### Overview of maximum zone-centre phonon frequency without LO shift, transverse speed of sound and minimum optical phonon frequency in crystals of space group Cm that contain carbon

The table below lists the maximum zone-centre phonon frequency without LO shift, transverse speed of sound and minimum optical phonon frequency of 21 crystals of space group Cm that contain carbon, all calculated with PET-OMAD-S in UPET.

```
crystal       max. phonon at Γ, no LO shift (cm⁻¹)  transverse speed of sound (km/s)  min. optical phonon at Γ (cm⁻¹)
Sn9C                                        527.55                             1.702                            27.65
Ge11C                                       576.64                             2.799                            50.36
Zr3Hf3SiC2N3                                577.45                             3.522                           103.64
Zr2Hf3C2N3                                  626.12                             3.800                           121.26
Ta3NbCN3                                    664.62                             2.180                            81.84
Hf2TaVC2                                    665.09                             2.603                           113.90
W5Mo2C7                                     676.62                             4.188                            95.24
Zr3Nb3CN5                                   695.28                             4.244                           159.92
Si4Ge5Sn2C                                  696.67                             2.938                            37.95
HfTiCN                                      707.71                             4.183                           124.39
TiTa4NbC6                                   708.37                             3.613                           100.21
Ge7Pb3C2                                    725.57                             1.150                            11.62
Si4Ge3SnC2                                  729.44                             3.670                            86.79
Si3GeSnC3                                   754.62                             4.402                           114.39
Si2Ge3C                                     760.20                             3.257                            44.65
Si2GeSnC2                                   769.68                             3.791                           115.29
Si4GeSn2C5                                  789.30                             4.479                           104.87
WSiC2                                       812.99                             3.175                            56.21
VGaC2                                       843.55                             3.390                            74.45
Si4SnC5                                     845.83                             5.804                           151.21
NbSi3Ge2C2                                  937.18                             3.857                            63.75
```

The transverse speed of sound is highest for Si4SnC5 and lowest for Ge7Pb3C2, at 5.804 km/s and 1.150 km/s respectively. The transverse speed of sound and the minimum optical phonon frequency go roughly together in this table, in that a higher transverse speed of sound usually comes with a higher minimum optical phonon frequency.

One exception is NbSi3Ge2C2 against Hf2TaVC2: NbSi3Ge2C2 has the higher transverse speed of sound (3.857 km/s against 2.603 km/s), yet its minimum optical phonon frequency is lower, at 63.75 cm⁻¹ compared with 113.90 cm⁻¹. Another counter-example: although Si2Ge3C has a higher transverse speed of sound than Ta3NbCN3 (3.257 km/s and 2.180 km/s respectively), its minimum optical phonon frequency is lower, at 44.65 cm⁻¹ compared with 81.84 cm⁻¹. The transverse speed of sound of W5Mo2C7 and of Zr3Nb3CN5 is nearly identical, at 4.188 km/s and 4.244 km/s, yet the minimum optical phonon frequency is 95.24 cm⁻¹ for W5Mo2C7 and 159.92 cm⁻¹ for Zr3Nb3CN5.